## Log entry: Young's modulus, transverse speed of sound and density of crystals that contain silver

The table below lists Young's modulus, transverse speed of sound and density for 20 crystals that contain silver, all calculated with PET-OMat-S in UPET 0.3.1.

```
crystal,structure,Young's modulus (GPa),transverse speed of sound (km/s),density (g/cm³)
InAgAu2Sn4,P2/m,19.14,0.872,8.765
ScAgTeS,P1,22.69,1.342,4.488
Ag3Au2Pt,C2,83.10,1.432,14.579
Ag2HgGeTe3Se,Aem2,34.90,1.444,6.206
NaAgCl2,R-3m,23.33,1.512,3.705
AlIn3Ag4Te8,C2,36.05,1.559,5.545
CdAg2HgAs2S6,P1,34.00,1.609,5.102
Ag4TeSeS4,Cm,46.97,1.652,6.273
In2CuAgSe4,Aem2,42.77,1.705,5.457
AgPd2Sn,P4/mmm,88.93,1.747,10.572
FeAg3,Pmm2,89.43,1.867,9.524
Nb5Ag3,C2/m,94.69,1.950,8.991
CuAg2Rh,P4/mmm,110.53,1.982,10.366
Cu3Ag,Cu3Au type,103.95,2.026,9.308
Y4Mg2Ni2CuAg,Amm2,60.21,2.060,5.299
In3Ni6CuAg2,P-6m2,95.98,2.064,8.327
Co3NiCu8Ag4,P3m1,123.81,2.234,9.235
NiCuAg,P3m1,131.02,2.275,9.457
Co2CuAg,P3m1,140.64,2.385,9.267
TaCo2Ag,P4/mmm,240.86,2.735,12.363
```

There is a general tendency for a higher Young's modulus to come with a higher transverse speed of sound. Not every pair follows it. For Ag3Au2Pt the Young's modulus is 83.10 GPa and for CdAg2HgAs2S6 it is 34.00 GPa, but the transverse speed of sound of Ag3Au2Pt (1.432 km/s) is lower than that of CdAg2HgAs2S6 (1.609 km/s).